Here we look at 9 crystals of four elements. Their maximum atomic spin moment and density of states near the Fermi level were calculated in CP2K with PBE, and the table below shows the results. The mean atomic mass in the table is not a result of the calculations, since it follows directly from the chemical formula.

```
crystal             max. spin moment of an atom (μB)  mean atomic mass (u)  DOS within 0.2 eV of the Fermi level (states/eV per atom)
MnFeCoPt (Amm2)                                 3.89                  91.2                                                      0.695
K2RuBr3Cl3 (R3m)                                1.44                  58.4                                                      0.642
Ti2Nb3C2N3 (Amm2)                               0.00                  44.0                                                      0.606
MnCrCd2Pt2 (R3m)                                4.50                 120.3                                                      0.539
CaNiSO (Pmmm)                                   0.74                  36.7                                                      0.532
NaLaNi2O4 (Amm2)                                0.48                  42.9                                                      0.324
Mn2Cd2Te3Se (P3m1)                              4.68                  99.6                                                      0.246
NbFeSn2O6 (P4/mmm)                              3.84                  48.2                                                      0.216
Ba2NbFeO6 (P4/mmm)                              3.80                  51.9                                                      0.214
```

Of all the crystals here, Mn2Cd2Te3Se has the largest maximum atomic spin moment (4.68 μB), while Ti2Nb3C2N3 has the smallest (0.00 μB). As a rule, though not without exceptions, the crystals whose maximum atomic spin moment is larger are also those whose mean atomic mass is higher. You can see an exception in CaNiSO and Ti2Nb3C2N3: CaNiSO has the larger maximum atomic spin moment of the two, 0.74 μB compared with 0.00 μB, and still its mean atomic mass (36.7 u) is lower than that of Ti2Nb3C2N3 (44.0 u). In maximum atomic spin moment, MnFeCoPt and NbFeSn2O6 hardly differ (3.89 μB against 3.84 μB). In mean atomic mass, however, they do: 91.2 u for MnFeCoPt, 48.2 u for NbFeSn2O6.

Keep in mind that these calculations say nothing about whether every crystal here can be made, and some are known only on paper.